# Calculated longitudinal speed of sound, elastic constant C33, elastic constant C13 and elastic constant C11 for crystals that contain gallium

For 12 crystals that contain gallium I calculated the longitudinal speed of sound, elastic constant C33, elastic constant C13 and elastic constant C11 with GFN1-xTB, using tblite. The results are in the table.

```
crystal             longitudinal speed of sound (km/s)  C33 (GPa)  C13 (GPa)  C11 (GPa)
Ga2InP3 (P3m1)                                    5.36     138.57      42.01     120.41
Sc2Ga5InN8 (P-42m)                                5.11     135.14      72.85     144.68
GaInP2 (R3m)                                      5.19     134.98      43.31     116.40
AlGa2P3 (P3m1)                                    6.07     131.88      37.26     126.37
Ga5BAs6 (P3m1)                                    4.53     130.58      36.43     102.26
Ga3AsP2 (P3m1)                                    5.20     125.02      34.52     118.35
Al3Ga3SbAs5 (P3m1)                                4.46     109.10      36.40      95.03
Al2GaAsP2 (I-4m2)                                 5.89      98.95      52.91     122.17
GaAlAs2 (I-42d)                                   4.73      88.05      48.59      86.93
AlGa4As4N (I-4m2)                                 4.60      87.71      48.01     117.49
Ga5As4P (I-4m2)                                   4.55      87.37      44.10     103.25
Ga4SbAs2P (I-42m)                                 4.50      86.28      46.40      86.87
```

- The lowest longitudinal speed of sound belonged to Al3Ga3SbAs5 (4.46 km/s) and the highest longitudinal speed of sound to AlGa2P3 (6.07 km/s).
- There was a general tendency for a higher elastic constant C11 to go with a higher longitudinal speed of sound.
- This did not hold for Sc2Ga5InN8 compared with Ga2InP3. With a higher elastic constant C11 of 144.68 GPa against 120.41 GPa, Sc2Ga5InN8 still had a lower longitudinal speed of sound, 5.11 km/s against 5.36 km/s.
- The comparison of Ga5BAs6 with GaAlAs2 was one more case that did not follow the trend. The elastic constant C11 was higher for Ga5BAs6, at 102.26 GPa compared with 86.93 GPa for GaAlAs2, yet the longitudinal speed of sound of Ga5BAs6 was lower, at 4.53 km/s compared with 4.73 km/s.
- For the 8 crystals that contain arsenic, the longitudinal speed of sound averaged 4.81 km/s, compared with 5.43 km/s for the remaining ones.